**Crystals of space group P2_1/m that contain nitrogen: Debye temperature, minimum direct gap, lattice parameter c and shear modulus**

The table lists the Debye temperature, minimum direct gap, lattice parameter c and shear modulus of 6 crystals of space group P2_1/m that contain nitrogen, calculated with PBEsol in the unnamed code.

```json
[
  {"crystal": "YAl2N3", "elastic Debye temperature (K)": 720.9, "minimum direct gap (eV)": 1.431, "c (Å)": 7.4997, "shear modulus (GPa)": 112},
  {"crystal": "Si2GeN4", "elastic Debye temperature (K)": 759.6, "minimum direct gap (eV)": 3.749, "c (Å)": 7.7736, "shear modulus (GPa)": 103},
  {"crystal": "Th2BrN2Cl", "elastic Debye temperature (K)": 279.3, "minimum direct gap (eV)": 2.509, "c (Å)": 8.1194, "shear modulus (GPa)": 44},
  {"crystal": "SiGeSnN4", "elastic Debye temperature (K)": 493.1, "minimum direct gap (eV)": 1.770, "c (Å)": 8.1978, "shear modulus (GPa)": 60},
  {"crystal": "GeSn2N4", "elastic Debye temperature (K)": 362.7, "minimum direct gap (eV)": 0.533, "c (Å)": 8.6092, "shear modulus (GPa)": 41},
  {"crystal": "Ba2ZnAsN", "elastic Debye temperature (K)": 234.2, "minimum direct gap (eV)": 0.601, "c (Å)": 9.0390, "shear modulus (GPa)": 24}
]
```

The shear modulus mostly runs against the lattice parameter c. A crystal whose lattice parameter c is larger usually has a lower shear modulus. The tendency does not hold for SiGeSnN4 and Th2BrN2Cl. With a lattice parameter c of 8.1978 Å against 8.1194 Å, SiGeSnN4 still has a shear modulus of 60 GPa, which is higher than the 44 GPa of Th2BrN2Cl. Ba2ZnAsN has the largest lattice parameter c, at 9.0390 Å. YAl2N3 has the smallest, at 7.4997 Å.